Here are effective electron mass and effective hole mass for 12 crystals of space group Cm. All values come from r2SCAN+D3(BJ) calculations run in the unnamed code. All geometries had been relaxed with r2SCAN before this step.

\begin{tabular}{lrr}
\hline
crystal & electron mass (mₑ) & hole mass (mₑ) \\
\hline
AlIn6As7 & 0.028 & 0.07 \\
Ga2In4As3P3 & 0.053 & 0.12 \\
Ga3In4AsP6 & 0.085 & 0.18 \\
AlIn3AsP3 & 0.102 & 0.21 \\
Al4Ga2As3P2N & 0.149 & 0.28 \\
Mg2Cd2Te3S & 0.178 & 0.39 \\
Al6As3P2N & 0.235 & 0.40 \\
AlGa3P2N2 & 0.173 & 0.46 \\
Sc3AlGa2N6 & 0.351 & 0.65 \\
Al2GaInO6 & 0.314 & 1.10 \\
YAl2InO6 & 0.349 & 1.74 \\
La4C4S3O & 2.309 & 2.51 \\
\hline
\end{tabular}

There is a general tendency for a larger effective hole mass to come with a larger effective electron mass. Compare AlGa3P2N2 with Mg2Cd2Te3S: effective hole mass is 0.46 mₑ and 0.39 mₑ, effective electron mass is 0.173 mₑ and 0.178 mₑ. So AlGa3P2N2 has the larger effective hole mass but the smaller effective electron mass.

If we group the 3 crystals that contain oxygen on their own, their effective electron mass averages 0.991 mₑ. The others average 0.150 mₑ. Of all crystals in the table, La4C4S3O has the largest effective electron mass (2.309 mₑ) and AlIn6As7 the smallest effective electron mass (0.028 mₑ).